Below you'll find band gap, ionisation energy, electron affinity and mean nearest-neighbour distance of 7 films that contain titanium, as calculated with r2SCAN in VASP 6.6.1.

\begin{tabular}{lrrrrrr}
\hline
crystal & crystal structure & film & band gap (eV) & ionisation energy (eV) & electron affinity (eV) & mean nearest-neighbour distance (Å) \\
\hline
HfTiS4(010) & Pc & 12.4 Å & 1.196 & 6.4 & 5.23 & 2.3892 \\
ZrTiO4(001) & P2\_1 & 10.3 Å & 3.055 & 4.4 & 1.37 & 1.9697 \\
HfTiO4(100) & Pmma & 5.8 Å & 2.715 & 6.8 & 4.06 & 1.9079 \\
MgTiO3(001) & C2/m & 19.1 Å & 3.293 & 6.8 & 3.47 & 1.9017 \\
Li2TiO3(010) & C2/c & 8.6 Å & 2.582 & 6.7 & 4.09 & 1.8959 \\
TiO2(001) & Pnma & 9.0 Å & 2.998 & 6.9 & 3.89 & 1.8452 \\
TiSiO4(010) & Cmmm & 9.4 Å & 0.973 & 7.6 & 6.67 & 1.8169 \\
\hline
\end{tabular}

The largest band gap in the table belongs to MgTiO3(001) at 3.293 eV, and the smallest to TiSiO4(010) at 0.973 eV. By and large, the electron affinity is smaller for crystals whose band gap is larger. An exception shows up with MgTiO3(001), whose band gap of 3.293 eV is larger than that of ZrTiO4(001) (3.055 eV). Its electron affinity, 3.47 eV, is nonetheless larger than the 1.37 eV of ZrTiO4(001).